Crystals that contain oxygen: minimum optical phonon frequency and band gap

For 9 crystals that contain oxygen, minimum optical phonon frequency and band gap were calculated with PBE, using the unnamed code. The results are tabulated below.

| crystal | min. optical phonon at Γ (cm⁻¹) | band gap (eV) |
|---|---|---|
| ZrTiO4 (Cmmm) | -215.8 | 2.09 |
| MgNb2Pb3O9 (P-3m1) | -100.5 | 2.65 |
| CaBe3O4 (Amm2) | -81.7 | 3.79 |
| Ba4SrZr5O15 (Cmmm) | -66.0 | 3.20 |
| Na2O (Pn-3m) | 17.7 | 0.65 |
| BeGa2O4 (P2_1/m) | 76.0 | 2.62 |
| Cd2SiO4 (Pbam) | 80.2 | 0.95 |
| Ba2CoMoO6 (Fm-3m) | 113.6 | 0.00 |
| Al2CO (R3m) | 186.5 | 0.00 |

In most pairs of crystals, the one with the larger band gap has the lower minimum optical phonon frequency. Compare Ba4SrZr5O15 and ZrTiO4: band gap is 3.20 eV and 2.09 eV, minimum optical phonon frequency is -66.0 cm⁻¹ and -215.8 cm⁻¹. So Ba4SrZr5O15 has the larger band gap but the higher minimum optical phonon frequency. Read a negative number in the phonon table as an imaginary frequency. A mode of this kind shows that the structure is not stable in this arrangement.